Table of change in volume per atom and distance to the site's neighbours for point defects in crystals that contain tin

For 6 point defects in crystals that contain tin, I calculated the change in volume per atom and distance to the site's neighbours with r2SCAN in VASP 6.6.1. The results are in the table below.

| crystal | crystal structure | defect | change in volume (%) | mean distance to neighbours (Å) |
|---|---|---|---|---|
| KAu4Sn2 | I4/mcm | Rb-doped, cell of 28 atoms | 0.835 | 3.553 |
| InAuPd2Sn | P3m1 | Cd-doped, cell of 30 atoms | 1.745 | 2.919 |
| MgSnSb2 | R3m | In-doped, cell of 28 atoms | −0.117 | 2.889 |
| GeSn | P3m1 | 25% Sc | 0.656 | 2.693 |
| Ge3Sn | P-6m2 | 25% In | −0.370 | 2.678 |
| Si4GeSn | P3m1 | 4.17% P | −0.163 | 2.488 |

- The largest change in volume per atom belongs to Cd-doped InAuPd2Sn (1.745 %), and the smallest change in volume per atom to Ge3Sn with 25% In (−0.370 %).
- Crystals with a larger distance to the site's neighbours tend, on the whole, to have a larger change in volume per atom as well.
- For Rb-doped KAu4Sn2 and Cd-doped InAuPd2Sn the tendency is reversed. The distance to the site's neighbours is 3.553 Å for Rb-doped KAu4Sn2 and 2.919 Å for Cd-doped InAuPd2Sn, while the change in volume per atom is 0.835 % and 1.745 %, so that the change in volume per atom of Rb-doped KAu4Sn2 is smaller despite its larger distance to the site's neighbours.
- GeSn with 25% Sc and Ge3Sn with 25% In have nearly the same distance to the site's neighbours (2.693 Å and 2.678 Å) but clearly different values of change in volume per atom (0.656 % and −0.370 %).